## Crystals of space group Cm compared by effective hole mass, volume per atom and minimum direct gap

Listed below are effective hole mass, volume per atom and minimum direct gap of 8 crystals of space group Cm. Every value was calculated with PBE using VASP.

```json
[
  {"crystal": "LuScTa2O8", "hole mass (mₑ)": 8.7, "volume per atom (Å³)": 14.597, "minimum direct gap (eV)": 4.1},
  {"crystal": "Y4S5O", "hole mass (mₑ)": 0.5, "volume per atom (Å³)": 22.123, "minimum direct gap (eV)": 2.3},
  {"crystal": "Y2AlBN4", "hole mass (mₑ)": 1.9, "volume per atom (Å³)": 13.398, "minimum direct gap (eV)": 2.2},
  {"crystal": "AlGa3P4", "hole mass (mₑ)": 0.3, "volume per atom (Å³)": 20.852, "minimum direct gap (eV)": 1.4},
  {"crystal": "AlGa2SbP2", "hole mass (mₑ)": 0.3, "volume per atom (Å³)": 23.563, "minimum direct gap (eV)": 0.8},
  {"crystal": "InBN2", "hole mass (mₑ)": 0.4, "volume per atom (Å³)": 10.387, "minimum direct gap (eV)": 0.8},
  {"crystal": "AlGa7As5P3", "hole mass (mₑ)": 0.1, "volume per atom (Å³)": 22.597, "minimum direct gap (eV)": 0.7},
  {"crystal": "Al3GaIn2As6", "hole mass (mₑ)": 0.1, "volume per atom (Å³)": 25.422, "minimum direct gap (eV)": 0.5}
]
```

Crystals with a larger effective hole mass mostly have a smaller volume per atom, though not without exceptions. Compare LuScTa2O8 with InBN2: LuScTa2O8 has the larger effective hole mass, 8.7 mₑ against 0.4 mₑ, and still its volume per atom (14.597 Å³) is larger than that of InBN2 (10.387 Å³).

Of the crystals in the table, Al3GaIn2As6 has the largest volume per atom, 25.422 Å³, and InBN2 the smallest volume per atom, 10.387 Å³. A mean volume per atom of 23.108 Å³ belongs to the 4 crystals that contain gallium. For the remaining crystals it is 15.126 Å³.

Whether every crystal here can actually be made is not shown by these calculations. Some are known only on paper.